### Mean nearest-neighbour distance and density of states near the Fermi level calculated for films that contain silicon

Using CP2K 2026.2, the mean nearest-neighbour distance and density of states near the Fermi level were calculated at the PBE level for 10 films that contain silicon, and the values are summarised in the following table.

\begin{tabular}{lrrrr}
\hline
crystal & crystal structure & film & mean nearest-neighbour distance (Å) & DOS within 0.2 eV of the Fermi level (states/eV per atom) \\
\hline
ZrNiSi2(100) & Pmn2\_1 & 7.7 Å & 2.4305 & 0.3 \\
PtSi(100) & Pnma & 8.4 Å & 2.4060 & 0.4 \\
ZrSi2(001) & – & 9 Å, Zr at the surface & 2.5424 & 0.4 \\
AlNi4Si3(100) & – & 10 Å, Al at the surface & 2.2922 & 0.5 \\
Pd4Si3Ge(100) & – & 11 Å, Ge at the surface & 2.4751 & 0.5 \\
TaAlSi(0001) & – & 9 Å, Al at the surface & 2.6100 & 0.5 \\
Hf2Ti2PdSi6Ge(100) & – & 9 Å, Pd at the surface & 2.5444 & 0.6 \\
TiAlSi(001) & – & 7 Å, Al at the surface & 2.5535 & 0.8 \\
TiSi(100) & Cmmm & 5.4 Å & 2.6429 & 1.0 \\
CaSi(001) & Cmcm & 5.8 Å & 2.7443 & 1.1 \\
\hline
\end{tabular}

Crystals with a higher density of states near the Fermi level generally have a larger mean nearest-neighbour distance as well. The comparison of AlNi4Si3(100) with ZrSi2(001) runs counter to this trend. Although AlNi4Si3(100) has the higher density of states near the Fermi level of the two (0.5 states/eV per atom against 0.4 states/eV per atom), its mean nearest-neighbour distance is smaller (2.2922 Å against 2.5424 Å). Another departure from the tendency concerns Hf2Ti2PdSi6Ge(100) and TaAlSi(0001), with density of states near the Fermi level values of 0.6 states/eV per atom and 0.5 states/eV per atom and mean nearest-neighbour distance values of 2.5444 Å and 2.6100 Å, respectively, so that the higher density of states near the Fermi level is here accompanied by the smaller mean nearest-neighbour distance. At 2.7443 Å, the mean nearest-neighbour distance of CaSi(001) is the largest in the set. The smallest value, 2.2922 Å, belongs to AlNi4Si3(100).